## Densities of states near the Fermi level of crystals that contain nickel

Here are 11 crystals that contain nickel. We calculated their densities of states near the Fermi level with PBE, using GPAW. Don't count the mean atomic mass as a result. It comes from the formula alone.

```
crystal      structure  mean atomic mass (u)  DOS within 0.2 eV of the Fermi level (states/eV per atom)
Fe3Ni       Cu3Au type                  56.6                                                       1.23
TiAl3Ni2         P-3m1                  41.0                                                       0.83
FeNi              P2/m                  57.3                                                       0.81
CoNiAs2           Pnnm                  66.9                                                       0.70
LuNi2      cubic Laves                  97.5                                                       0.68
MgAlNi6C2       P4/mmm                  42.7                                                       0.56
Ni3Ag3Sn2          R3m                  92.1                                                       0.55
BeFeNi2         P4/mmm                  45.6                                                       0.52
NiB               Pnma                  34.8                                                       0.41
Al2Ni3P           R-3m                  43.5                                                       0.40
NiPdGe           P-62m                  79.2                                                       0.31
```

What about the density of states near the Fermi level and the mean atomic mass? In this table I don't see a clear link between them. Split the table. The 3 crystals that contain iron have a mean density of states near the Fermi level of 0.85 states/eV per atom. The others have 0.56 states/eV per atom. Here's a pair worth a look. Density of states near the Fermi level: 0.56 states/eV per atom for MgAlNi6C2, 0.55 states/eV per atom for Ni3Ag3Sn2. Close. Mean atomic mass: 42.7 u and 92.1 u. Not close.